For 9 crystals with the antifluorite structure, the mean nearest-neighbour distance and Fermi velocity were calculated in SIESTA at the AM05 level and are listed in the table.

```
crystal  mean nearest-neighbour distance (Å)  mean Fermi velocity (×10⁵ m/s)
V2Ni                                   2.385                           2.459
Al2W                                   2.621                           3.896
In2Ni                                  2.656                           9.475
Al2Pt                                  2.558                           9.995
Al2Au                                  2.604                          11.083
Al2Cu                                  2.484                          11.467
In2Au                                  2.834                          11.788
In2Ag                                  2.853                          12.676
In2Cu                                  2.719                          12.820
```

Across the table the mean nearest-neighbour distance ranges from 2.385 Å for V2Ni to 2.853 Å for In2Ag. The Fermi velocity mostly follows the mean nearest-neighbour distance. A crystal whose mean nearest-neighbour distance is larger usually also has a higher Fermi velocity.

Al2W and Al2Cu break the pattern. Al2W has the larger mean nearest-neighbour distance, 2.621 Å to 2.484 Å, but its Fermi velocity is lower, 3.896 ×10⁵ m/s to 11.467 ×10⁵ m/s. In2Ni and Al2Au also go against the trend: In2Ni has the larger mean nearest-neighbour distance (2.656 Å against 2.604 Å), yet its Fermi velocity is lower than that of Al2Au (9.475 ×10⁵ m/s against 11.083 ×10⁵ m/s). Al2W and Al2Au are almost equal in mean nearest-neighbour distance, 2.621 Å and 2.604 Å, while the Fermi velocity is 3.896 ×10⁵ m/s for Al2W and 11.083 ×10⁵ m/s for Al2Au. In the series In2Cu 2.719 Å, In2Ag 2.853 Å, In2Au 2.834 Å, the mean nearest-neighbour distance does not change in one direction only.